### Table: elastic constant C33, formation energy and shear modulus of crystals of three elements

This table collects calculated elastic constant C33, formation energy and shear modulus for 14 crystals of three elements. The calculations used SevenNet-l3i5+D3(BJ) and were carried out in SevenNet.

```
crystal,C33 (GPa),formation energy (eV/atom),shear modulus (GPa)
In2CS (R3m),141,0.119,31
HfSiC2 (P3m1),218,-0.047,41
Ge5SnN8 (R-3m),410,-0.064,125
GaIn4N5 (I-4),178,-0.126,53
In5AsP4 (R3m),114,-0.173,34
Ga3In2N5 (R3m),306,-0.303,66
Pt2SnS6 (P-31m),33,-0.467,21
GaInSe2 (P6_3mc),42,-0.494,12
MgCdSe2 (I-42d),61,-0.879,15
Li3AgF4 (R-3m),154,-2.526,21
Mg4ZnO5 (R-3m),296,-2.543,95
ScTaO4 (I-4m2),196,-3.200,49
Y3AlO6 (R3),163,-3.396,65
GdScF6 (P-3m1),314,-3.989,41
```

Sorting by elastic constant C33 does not produce any recognizable order in the formation energy. In2CS shows the highest formation energy in the table (0.119 eV/atom). The lowest formation energy belongs to GdScF6 (−3.989 eV/atom).